### Calculated maximum shift of a host atom, defect formation energy and density of states near the Fermi level for point defects in crystals that contain phosphorus

The table lists 7 point defects in crystals that contain phosphorus together with their maximum shift of a host atom, defect formation energy and density of states near the Fermi level. All values were calculated with r2SCAN in VASP.

| crystal | crystal structure | defect | max. shift of a host atom (Å) | defect formation energy (eV) | DOS within 0.4 eV of the Fermi level (states/eV per atom) |
|---|---|---|---|---|---|
| MgPd5P | P4/mmm | Mg-on-P antisite, cell of 28 atoms | 0.1 | 2.274 | 0.438 |
| TiOsP | P-62m | P vacancy (next to 3 Os and 6 Ti), cell of 26 atoms | 0.3 | 3.629 | 0.436 |
| Al3PN2 | P3m1 | Al vacancy (site 3 of 6), cell of 35 atoms | 0.5 | 5.455 | 0.164 |
| SrPd2AsP | I4mm | Sr interstitial, cell of 26 atoms | 2.5 | 3.275 | 0.322 |
| Al4Ga2PN5 | P3m1 | Al vacancy (site 3 of 4), cell of 35 atoms | 0.6 | 7.189 | 0.157 |
| KSrNbPO6 | F-43m | Sr vacancy, cell of 39 atoms | 0.1 | 2.464 | 0.318 |
| GaP | rock salt | Li interstitial, cell of 33 atoms | 0.3 | -0.553 | 0.400 |

Of all the crystals here, the Al vacancy in Al4Ga2PN5 has the highest defect formation energy, with 7.189 eV. The lowest defect formation energy is found for the Li interstitial in GaP, with -0.553 eV. For most crystals here, the defect formation energy and the density of states near the Fermi level change in opposite directions. A higher defect formation energy usually comes with a lower density of states near the Fermi level. The tendency does not hold everywhere. Take the P vacancy in TiOsP and the Sr vacancy in KSrNbPO6. The defect formation energy of the P vacancy in TiOsP is 3.629 eV and that of the Sr vacancy in KSrNbPO6 is 2.464 eV, so the P vacancy in TiOsP has the higher defect formation energy. Even so, the density of states near the Fermi level of the P vacancy in TiOsP is higher than that of the Sr vacancy in KSrNbPO6, 0.436 states/eV per atom compared with 0.318 states/eV per atom. These defect energies are for neutral defects. The atoms that are added or removed are exchanged with the pure elements.